The table below lists the longitudinal speed of sound, Poisson's ratio and density of 17 crystals with the Heusler structure, as calculated with r2SCAN in the unnamed code.

| crystal | longitudinal speed of sound (km/s) | Poisson's ratio | density (g/cm³) |
|---|---|---|---|
| Li2TiAl | 7.164 | 0.1821 | 2.507 |
| LiAl2Co | 7.417 | 0.2301 | 4.054 |
| Al2FeRh | 7.263 | 0.2398 | 7.124 |
| TiBeCo2 | 7.426 | 0.2478 | 6.817 |
| LiCo2Sn | 5.550 | 0.2640 | 7.970 |
| MnCo2Sb | 5.704 | 0.2898 | 9.179 |
| Ac2ZnHg | 2.848 | 0.2912 | 9.514 |
| FeCo2Ge | 6.277 | 0.2912 | 8.822 |
| TiAlRu2 | 6.592 | 0.3058 | 8.297 |
| Ti2VPt | 5.259 | 0.3088 | 9.338 |
| TiAlNi2 | 6.612 | 0.3208 | 6.388 |
| Ti2CrPt | 5.593 | 0.3247 | 9.830 |
| Ac2ZnPb | 2.725 | 0.3304 | 9.062 |
| TiCo2Hg | 4.913 | 0.3559 | 11.253 |
| LiSc2Co | 5.344 | 0.3569 | 3.921 |
| TaNb2W | 4.677 | 0.3807 | 13.176 |
| TiNbMo2 | 5.402 | 0.4143 | 8.538 |

A higher density is generally accompanied by a lower longitudinal speed of sound in this table. One exception is TiAlRu2. Its density of 8.297 g/cm³ exceeds the 3.921 g/cm³ of LiSc2Co, while its longitudinal speed of sound, at 6.592 km/s, is higher than that of LiSc2Co, at 5.344 km/s.